Calculated band gap and volume per atom of crystals that contain oxygen

This report covers 8 crystals that contain oxygen. Their band gap and volume per atom were obtained from PBE calculations carried out in SIESTA 5.4.2 and are given in the following table.

\begin{tabular}{lrrr}
\hline
crystal & structure & band gap (eV) & volume per atom (Å³) \\
\hline
SrCaHf2O6 & P4/mmm & 3.6 & 14.1 \\
BaO & rock salt & 2.2 & 22.0 \\
Sr3MgO4 & Pm-3m & 1.9 & 16.2 \\
Zr2GaTlO6 & Amm2 & 1.8 & 15.0 \\
Sr2TaSnO6 & P4/mmm & 0.0 & 14.4 \\
VPbCO & P3m1 & 0.0 & 16.5 \\
CrW2O9 & Cmmm & 0.0 & 14.6 \\
NbRuPb2O6 & P4/mmm & 0.0 & 13.2 \\
\hline
\end{tabular}

Although the volume per atom of Sr3MgO4 (16.2 Å³) is close to that of VPbCO (16.5 Å³), their band gaps differ markedly, at 1.9 eV and 0.0 eV. Within this set of crystals, the volume per atom gives no reliable indication of the band gap.